**Crystals that contain germanium and their band gap and effective hole mass**

Listed here are 8 crystals that contain germanium with their band gap and effective hole mass. The values come from calculations with WC, run in SIESTA. The geometries used here come from an earlier relaxation with PBEsol. The column of mean atomic masses is taken from the formulas and not from the calculations.

\begin{tabular}{lrrr}
\hline
crystal & band gap (eV) & mean atomic mass (u) & hole mass (mₑ) \\
\hline
Mg4SiGeO8 (P3m1) & 3.9 & 23.3 & 3.44 \\
BaGe3SnO9 (P-6c2) & 2.9 & 44.1 & 4.04 \\
Si2GeSnO8 (P-1) & 2.3 & 31.3 & 1.36 \\
HfSiGe2O8 (Immm) & 2.1 & 40.0 & 1.57 \\
HfTi2GeO8 (I-4m2) & 1.5 & 39.6 & 1.89 \\
TiGe2SnO6 (P4mm) & 1.1 & 40.8 & 0.75 \\
Si2GeSn3N8 (Imm2) & 0.9 & 42.6 & 0.84 \\
K2GeAs2 (Ibam) & 0.8 & 60.1 & 0.98 \\
\hline
\end{tabular}

In this set the effective hole mass is largest for BaGe3SnO9 (4.04 mₑ) and smallest for TiGe2SnO6 (0.75 mₑ). A larger effective hole mass goes, on the whole, with a larger band gap. Compared with Si2GeSnO8, HfTi2GeO8 has a larger effective hole mass, 1.89 mₑ against 1.36 mₑ. Even so, its band gap of 1.5 eV is smaller than that of Si2GeSnO8, 2.3 eV.